For 8 crystals of space group P4/mcc that contain oxygen, the mean nearest-neighbour distance, lattice parameter c and density below were computed with SevenNet-0 using SevenNet.

| crystal | mean nearest-neighbour distance (Å) | c (Å) | density (g/cm³) |
|---|---|---|---|
| Sr2ZrRuO6 | 2.156 | 8.3355 | 5.69 |
| Sr2ZrTiO6 | 2.134 | 8.2559 | 5.10 |
| Sr2HfRuO6 | 2.152 | 8.2433 | 6.89 |
| Sr2NbRuO6 | 2.140 | 8.2390 | 5.92 |
| Sr2RuSnO6 | 2.146 | 8.2109 | 6.15 |
| Sr2NiTeO6 | 2.094 | 8.2021 | 5.82 |
| Sr2HfTiO6 | 2.131 | 8.1765 | 6.30 |
| La2ScAlO6 | 2.065 | 8.0452 | 6.03 |

Sr2ZrRuO6 has the largest lattice parameter c in the table, 8.3355 Å, and La2ScAlO6 the smallest, 8.0452 Å. In most pairs of crystals, the one with the larger lattice parameter c also has the larger mean nearest-neighbour distance. Sr2ZrTiO6 goes against this: its lattice parameter c is larger than that of Sr2RuSnO6 (8.2559 Å against 8.2109 Å), yet its mean nearest-neighbour distance is smaller (2.134 Å against 2.146 Å).

Some of these crystals exist only on paper, and calculations like these do not show which of them can be made.